The table lists formation energy, band gap and mean nearest-neighbour distance for 11 crystals that contain oxygen, calculated with rev-vdW-DF2 in VASP 6.6.1. Atomic masses were taken from the formulas. They are not calculation output.

```
crystal	formation energy (eV/atom)	band gap (eV)	mean atomic mass (u)	mean nearest-neighbour distance (Å)
Sn2Sb2O5 (P-3m1)	-1.04	0.00	62.33	2.3727
ZnSn2O3 (P4mm)	-1.33	1.25	58.47	2.1286
Sb2O3 (Cmcm)	-1.21	1.17	58.30	2.0788
NbWO4 (P-3m1)	-2.23	0.00	56.79	2.0612
CuSnO2 (Pm)	-0.93	0.00	53.56	2.0422
CdCu2Ge3O6 (P4mm)	-0.89	0.00	46.12	2.0374
WMo3O12 (Cm)	-2.12	1.55	41.48	1.7782
AgCNO (P2_1/m)	-0.29	3.06	37.47	1.4239
As3H5O10 (P-1)	-1.15	3.07	21.66	1.3243
MgO (P4/mmm)	-2.49	1.82	20.15	1.9923
ScHO2 (Cmc2_1)	-2.77	4.40	19.49	1.5435
```

In most pairs of crystals, the one with the higher mean atomic mass also has the larger mean nearest-neighbour distance. The tendency does not hold for AgCNO and MgO. Despite a higher mean atomic mass (37.47 u against 20.15 u), AgCNO has a smaller mean nearest-neighbour distance, 1.4239 Å against 1.9923 Å. A further case runs against the trend. ScHO2 has a mean atomic mass of 19.49 u and a mean nearest-neighbour distance of 1.5435 Å, while As3H5O10 has 21.66 u and 1.3243 Å, so As3H5O10 has the higher mean atomic mass of the two, yet its mean nearest-neighbour distance is smaller.